For 6 films that contain titanium I calculated the work function and density of states near the Fermi level with LDA, using GPAW 26.7.0, and collected the results below. Before these calculations, the structures had been relaxed with PBE.

| crystal | crystal structure | film | work function (eV) | DOS within 0.2 eV of the Fermi level (states/eV per atom) |
|---|---|---|---|---|
| TiRe(010) | – | 9 Å, Ti at the surface | 5.03 | 1.20 |
| TiCu2Mo(010) | Pmn2_1 | 9.6 Å | 4.42 | 0.89 |
| ZrTiSi4(110) | F222 | 8.6 Å | 4.20 | 0.65 |
| HfTiSi2(010) | P2_1/m | 9.3 Å | 4.01 | 0.50 |
| Ti2NbN3(010) | Immm | 6.5 Å | 3.39 | 0.44 |
| Ti3H4Cl2(101) | – | 8 Å, Cl at the surface | 4.13 | 0.43 |

The density of states near the Fermi level runs from 0.43 states/eV per atom for Ti3H4Cl2(101) up to 1.20 states/eV per atom for TiRe(010). Work function and density of states near the Fermi level tend to move together here. The crystals with a larger work function mostly show a higher density of states near the Fermi level. Ti3H4Cl2(101) and HfTiSi2(010) go against this. Ti3H4Cl2(101) has the larger work function of the two (4.13 eV against 4.01 eV), yet its density of states near the Fermi level is lower: 0.43 states/eV per atom against 0.50 states/eV per atom.